We collect here the lattice parameter c and volume per atom of 11 crystals of the NiAs type. MACE-MPA-0 calculations in MACE 0.3.16 provide every value.

\begin{tabular}{lrr}
\hline
crystal & c (Å) & volume per atom (Å³) \\
\hline
InTe & 7.63 & 31.64 \\
InSn & 6.96 & 29.70 \\
CdSe & 6.76 & 23.90 \\
GaSe & 6.76 & 21.93 \\
RhTe & 5.69 & 20.61 \\
ZnAu & 5.63 & 19.04 \\
NbRh & 5.38 & 18.19 \\
TiSe & 6.73 & 17.28 \\
CoSi & 5.08 & 12.18 \\
PtB & 3.76 & 10.89 \\
BN & 3.93 & 5.37 \\
\hline
\end{tabular}

BN has the smallest volume per atom of the set and InTe the largest, with 5.37 Å³ and 31.64 Å³. The volume per atom and the lattice parameter c mostly rise together in this table. One exception involves ZnAu and TiSe. Although ZnAu has the larger volume per atom, with 19.04 Å³ against 17.28 Å³, its lattice parameter c of 5.63 Å is smaller than that of TiSe, 6.73 Å.